### Data on mean nearest-neighbour distance, shear modulus and density for crystals that contain tin

The table lists the mean nearest-neighbour distance, shear modulus and density of 14 crystals that contain tin, calculated with PET-MAD-S 1.6 in UPET.

| crystal | mean nearest-neighbour distance (Å) | shear modulus (GPa) | density (g/cm³) |
|---|---|---|---|
| WGe2SnO8 (Cmm2) | 1.9370 | 113.2 | 7.510 |
| TiGe2SnO8 (Cmm2) | 1.9073 | 123.1 | 5.928 |
| CuAu2Sn3 (P6_3/mmc) | 2.6991 | 24.1 | 10.484 |
| Si3Ge5Sn4 (Cm) | 2.4793 | 31.5 | 4.910 |
| Cu4SnP4 (P-43m) | 2.3077 | 19.1 | 5.038 |
| Al2Sn (Immm) | 2.8665 | 11.8 | 4.842 |
| SiGeSn2 (P-4m2) | 2.6264 | 24.4 | 4.983 |
| CdAuSn2 (P-3m1) | 2.8509 | 14.3 | 9.037 |
| ZnCuSn (Fmmm) | 2.6484 | 24.4 | 7.432 |
| Li3Cd3Ag6Sn4 (Cm) | 2.9321 | 19.9 | 7.923 |
| SiGeSn2 (P3m1) | 2.5826 | 29.0 | 4.981 |
| Ge3Sn3P8 (P-6) | 2.3746 | 20.8 | 3.686 |
| Si2Ge3Sn (Cm) | 2.4364 | 37.5 | 4.584 |
| Cs2SnBr3Cl3 (R3m) | 2.8077 | 5.1 | 3.914 |

TiGe2SnO8 has the highest shear modulus in the table at 123.1 GPa, while Cs2SnBr3Cl3 has the lowest at 5.1 GPa. A higher shear modulus mostly goes with a smaller mean nearest-neighbour distance.

The trend does not hold for SiGeSn2 (P-4m2) and Cu4SnP4. Although the shear modulus of SiGeSn2 (P-4m2) is higher (24.4 GPa versus 19.1 GPa), its mean nearest-neighbour distance, 2.6264 Å, is larger than that of Cu4SnP4, 2.3077 Å. Crystals that contain germanium, 7 in number, average 54.2 GPa in shear modulus, while the rest average 17.0 GPa.